Table of lattice parameter a and basal-plane product of resistivity and mean free path for crystals of space group P3m1 that contain rhodium

Each of the 7 crystals of space group P3m1 that contain rhodium in the table has its lattice parameter a and basal-plane product of resistivity and mean free path from a calculation with r2SCAN, run in the unnamed code.

| crystal | a (Å) | basal-plane product of resistivity and mean free path (×10⁻¹⁶ Ω m²) |
|---|---|---|
| CuRh | 2.64 | 6.675 |
| NiRhRu2 | 2.68 | 5.438 |
| Cu2AgRh | 2.69 | 6.549 |
| RhRu | 2.69 | 4.272 |
| CuAgRhIr | 2.71 | 6.911 |
| AgRh | 2.77 | 7.147 |
| Al3CoRh | 4.08 | 8.159 |

The largest lattice parameter a belongs to Al3CoRh (4.08 Å), the smallest lattice parameter a to CuRh (2.64 Å). There is a tendency for the lattice parameter a to be larger in crystals whose basal-plane product of resistivity and mean free path is larger. The tendency does not hold for CuRh and RhRu. The basal-plane product of resistivity and mean free path of CuRh is larger (6.675 ×10⁻¹⁶ Ω m² against 4.272 ×10⁻¹⁶ Ω m²), but its lattice parameter a is smaller (2.64 Å against 2.69 Å).